## Estimated Vickers hardness and elastic constant C33 of crystals of space group P3m1

For 16 crystals of space group P3m1, estimated Vickers hardness and elastic constant C33 were calculated with PBE using the unnamed plane-wave code and are tabulated below.

| crystal | estimated Vickers hardness (GPa) | C33 (GPa) |
|---|---|---|
| Al2AsP | 6.3 | 154 |
| GaIn2As2P | 4.5 | 112 |
| Al3GaIn2Sb6 | 3.6 | 91 |
| SiGe7 | 6.9 | 137 |
| In3AsP2 | 4.3 | 104 |
| Al2GaN3 | 17.2 | 362 |
| Al3GaIn2N6 | 12.6 | 328 |
| AlIn2AsP2 | 4.9 | 122 |
| AlIn2Sb2P | 3.7 | 92 |
| Al3GaIn2P6 | 6.0 | 154 |
| AlGa2AsP2 | 7.0 | 151 |
| Si7Ge5 | 8.2 | 183 |
| AlIn2N3 | 9.5 | 293 |
| Si5C | 9.4 | 257 |
| SiC7 | 50.4 | 972 |
| Si5Ge | 9.1 | 180 |

The elastic constant C33 ranges from 91 GPa for Al3GaIn2Sb6 to 972 GPa for SiC7. In most cases a crystal with a higher estimated Vickers hardness also has a higher elastic constant C33. Compared with Al3GaIn2P6, SiGe7 has the higher estimated Vickers hardness (6.9 GPa against 6.0 GPa), yet its elastic constant C33 of 137 GPa is lower than the 154 GPa of Al3GaIn2P6.